### Mean nearest-neighbour distance, Poisson's ratio and elastic constant C11 across crystals of space group Pm-3m

Here are 6 crystals of space group Pm-3m. Their mean nearest-neighbour distance, Poisson's ratio and elastic constant C11 were calculated with PBE+rVV10L in VASP 6.6.1. Mean atomic masses are from the formulas, not from the runs.

```
crystal  mean nearest-neighbour distance (Å)  Poisson's ratio  C11 (GPa)  mean atomic mass (u)
Sc3GaC                                  2.42             0.17     237.91                    43
Ge                                      2.71             0.35     155.18                    73
Sc3GaGe                                 2.71             0.24     173.49                    55
Bi                                      3.26             0.35     128.74                   209
Sc3GaSi                                 2.68             0.23     173.78                    47
As                                      2.72             0.30     189.10                    75
```

Crystals with a higher Poisson's ratio mostly have a lower elastic constant C11. As and Sc3GaGe go against this: As has the higher Poisson's ratio (0.30 vs 0.24), yet its elastic constant C11 is higher (189.10 GPa vs 173.49 GPa).